## The ionisation energy, electron affinity, minimum direct gap and surface energy of films that contain lithium

The table below lists the ionisation energy, electron affinity, minimum direct gap and surface energy of 10 films that contain lithium, all calculated with PBE in VASP.

| crystal | crystal structure | film | ionisation energy (eV) | electron affinity (eV) | minimum direct gap (eV) | surface energy (J/m²) |
|---|---|---|---|---|---|---|
| LiH(110) | rock salt | 14.2 Å | 4.38 | 1.369 | 3.0 | 0.727 |
| Li4BrCl3(11-20) | R-3m | 3.7 Å | 6.86 | 1.919 | 4.9 | 0.177 |
| Li3As(110) | Fm-3m | 15.2 Å | 3.96 | 2.823 | 1.1 | 0.656 |
| LiGaO2(110) | P4/mmm | 6.4 Å | 5.58 | 5.158 | 0.9 | 0.417 |
| Li4IN(11-20) | R-3m | 5.8 Å | 3.69 | 1.952 | 1.7 | 0.124 |
| LiBeAs(100) | P4/nmm | 9.4 Å | 4.21 | 3.151 | 1.4 | 0.590 |
| LiNbS3(11-20) | R3c | 9.5 Å | 6.38 | 5.177 | 1.3 | 0.229 |
| LiP5(100) | Pna2_1 | 15.7 Å | 4.55 | 3.785 | 0.9 | 0.640 |
| Li6TeO6(10-11) | R-3 | 5.0 Å | 4.72 | 2.057 | 2.7 | 0.479 |
| LiI(110) | rock salt | 12.8 Å | 5.93 | 2.148 | 3.8 | 0.151 |

Li4BrCl3(11-20) and Li4IN(11-20) are a near match in electron affinity (1.919 eV and 1.952 eV) but not in minimum direct gap, which is 4.9 eV for Li4BrCl3(11-20) and 1.7 eV for Li4IN(11-20). On the whole, the electron affinity and the minimum direct gap move in opposite directions: where the electron affinity is larger, the minimum direct gap is usually smaller. One exception is LiNbS3(11-20). Its electron affinity of 5.177 eV is larger than the 3.785 eV of LiP5(100), but its minimum direct gap, at 1.3 eV, is larger than that of LiP5(100), at 0.9 eV.